### Computed density, elastic constant C11 and lattice parameter a for crystals of space group P4_2/mmc

I calculated the density, elastic constant C11 and lattice parameter a of 8 crystals of space group P4_2/mmc with PBE, using VASP 6.6.1, and collect the results in the table below. I obtained the mean atomic mass from the chemical formula alone, not from the calculations.

```
crystal  density (g/cm³)  C11 (GPa)  a (Å)  mean atomic mass (u)
PdO                7.879     211.86   3.09                  61.2
SrHgN              7.416      95.03   4.35                 100.7
LiPbN              7.287     101.73   3.87                  76.0
NiCu2O3            5.971     216.07   2.91                  39.0
PdS                5.970     140.77   3.54                  69.2
SrAgN              5.740     170.62   4.10                  69.8
SrInN              5.275     112.05   4.35                  72.1
SrLiN              3.286     110.53   3.93                  36.2
```

I find the highest elastic constant C11 for NiCu2O3 (216.07 GPa) and the lowest elastic constant C11 for SrHgN (95.03 GPa). Crystals with a higher elastic constant C11 tend to have a smaller lattice parameter a, although the trend is not strict. I find a departure from this tendency in SrAgN and LiPbN. The elastic constant C11 is 170.62 GPa for SrAgN and 101.73 GPa for LiPbN, so it is higher for SrAgN, yet the lattice parameter a of SrAgN, 4.10 Å, is larger than the 3.87 Å of LiPbN. Splitting the table, the 5 crystals that contain nitrogen average 117.99 GPa in elastic constant C11, while the others average 189.57 GPa.